Values of transverse speed of sound and lattice parameter c across crystals of space group R-3c

We report the calculated transverse speed of sound and lattice parameter c of 9 crystals of space group R-3c. All values come from PBE runs in VASP 6.6.1.

```
crystal    transverse speed of sound (km/s)   c (Å)
Y2O3                                  3.527  15.188
In2O3                                 2.929  14.768
GaBO3                                 4.535  14.431
NbCuO3                                2.948  14.389
TaCuO3                                2.712  14.327
LaGaO3                                3.282  13.464
Al2O3                                 6.157  13.119
MgOsO3                                2.764  12.886
Sr3CaPtO6                             3.003  11.612
```

Across these crystals, the lattice parameter c does not follow the transverse speed of sound in any evident way. With 6.157 km/s, Al2O3 shows the highest transverse speed of sound. TaCuO3 shows the lowest, with 2.712 km/s.